## Calculated mean nearest-neighbour distance and density of crystals that contain strontium

For 15 crystals that contain strontium, the mean nearest-neighbour distance and density given below were calculated at the PBEsol level using GPAW. The mean atomic mass is not a calculated result but follows directly from the chemical formula.

| crystal | structure | mean atomic mass (u) | mean nearest-neighbour distance (Å) | density (g/cm³) |
|---|---|---|---|---|
| BaSrPb4 | P2_1/m | 176 | 3.174 | 8.3 |
| SrHfSb2Te2 | P4mm | 127 | 3.041 | 7.7 |
| SrSn | Cmcm | 103 | 3.176 | 5.1 |
| SrPd2 | cubic Laves | 100 | 2.911 | 8.5 |
| BaSrBi4O12 | P2/m | 70 | 2.173 | 6.9 |
| Ba3SrTa2O9 | P-3m1 | 67 | 2.176 | 7.2 |
| BaSrSnPbO6 | F-43m | 65 | 2.231 | 7.4 |
| BaSrTaSnO6 | P4/mmm | 62 | 2.193 | 7.3 |
| Sr2ScTaO6 | Fm-3m | 50 | 2.161 | 6.3 |
| SrCuSnO4 | I4mm | 48 | 2.071 | 6.3 |
| Sr2TiSnO6 | Amm2 | 44 | 2.091 | 5.7 |
| Sr4Fe3MoO12 | P4/mmm | 40 | 2.062 | 5.8 |
| SrCaSi4 | P2/c | 40 | 2.580 | 3.1 |
| Sr3ZrTi2O9 | P-3m1 | 40 | 2.119 | 5.2 |
| BaSrP2O6 | Cm | 38 | 1.783 | 4.2 |

The mean nearest-neighbour distance ranges from 1.783 Å for BaSrP2O6 to 3.176 Å for SrSn. As a rule, though not without exception, the crystals with a higher mean atomic mass also show a larger mean nearest-neighbour distance. BaSrBi4O12 and SrCaSi4 run against this tendency. The mean atomic mass of BaSrBi4O12 is higher (70 u against 40 u), yet its mean nearest-neighbour distance is smaller (2.173 Å against 2.580 Å).